**Crystals of space group P3m1: isotopically pure lattice thermal conductivity at 300 K and density**

Below are the isotopically pure lattice thermal conductivity at 300 K and density of 12 crystals of space group P3m1. They were calculated with PET-MAD-S 1.6. The program was UPET. Mean atomic mass comes directly from the formula. The calculations do not produce it.

| crystal | mean atomic mass (u) | lattice thermal conductivity at 300 K, single isotopes (W/(m K)) | density (g/cm³) |
|---|---|---|---|
| B3SbAsP | 43.35 | 178.9 | 4.998 |
| ScAl5N6 | 21.99 | 97.2 | 3.305 |
| Al2GaP3 | 36.10 | 51.2 | 2.935 |
| GaIn5N6 | 60.66 | 49.9 | 6.777 |
| Al2GaInP4 | 45.30 | 37.6 | 3.463 |
| Al2SbAs | 62.66 | 37.2 | 3.973 |
| Al3SbAsP | 51.43 | 31.7 | 3.534 |
| Al2GaSbP2 | 51.23 | 30.2 | 3.684 |
| Ga3SbAsP | 72.80 | 21.6 | 5.063 |
| In3SbAsP | 95.35 | 11.7 | 5.364 |
| GaIn2SbAs2 | 95.16 | 10.4 | 5.520 |
| LuCuS2 | 75.66 | 5.1 | 6.492 |

As a rule, a higher mean atomic mass goes with a lower isotopically pure lattice thermal conductivity at 300 K in this table. Compare GaIn5N6 with Al2GaSbP2. The mean atomic mass is higher for GaIn5N6 (60.66 u against 51.23 u). The isotopically pure lattice thermal conductivity at 300 K is higher for GaIn5N6 (49.9 W/(m K) against 30.2 W/(m K)). This runs against the tendency. The isotopically pure lattice thermal conductivity at 300 K ranges from 5.1 W/(m K) for LuCuS2 to 178.9 W/(m K) for B3SbAsP. In the series B3SbAsP 178.9 W/(m K), Al3SbAsP 31.7 W/(m K), Ga3SbAsP 21.6 W/(m K), In3SbAsP 11.7 W/(m K), one element is replaced by the next one down its group. The isotopically pure lattice thermal conductivity at 300 K decreases with each step.